# Band gaps for a set of crystals that contain aluminium

The band gaps given here for 7 crystals that contain aluminium are calculated values (revPBE, ABINIT). Atomic positions and cell parameters were taken from earlier relaxations with LDA. The mean atomic mass is not a calculated result but follows directly from the chemical formula.

| crystal | structure | band gap (eV) | mean atomic mass (u) |
|---|---|---|---|
| TiAlO3 | R3c | 0.0 | 24.57 |
| YSc2AlN4 | I-4m2 | 0.4 | 32.73 |
| YScAl2N4 | I-4m2 | 1.0 | 30.48 |
| YAl3N4 | I4/mmm | 2.2 | 28.23 |
| Ga3AlN4 | Cm | 2.7 | 36.52 |
| ScAlGaInO6 | R3 | 3.6 | 35.25 |
| Sc2AlInO6 | R3 | 4.2 | 32.77 |

The band gap ranges from 0.0 eV for TiAlO3 to 4.2 eV for Sc2AlInO6. In general, the mean atomic mass is higher where the band gap is larger. One deviation concerns YAl3N4 and YSc2AlN4: with 2.2 eV against 0.4 eV, YAl3N4 has the larger band gap, yet its mean atomic mass, 28.23 u, is lower than the 32.73 u of YSc2AlN4. The mean band gap is 1.2 eV over the 3 entries that contain yttrium and 2.6 eV over all other entries.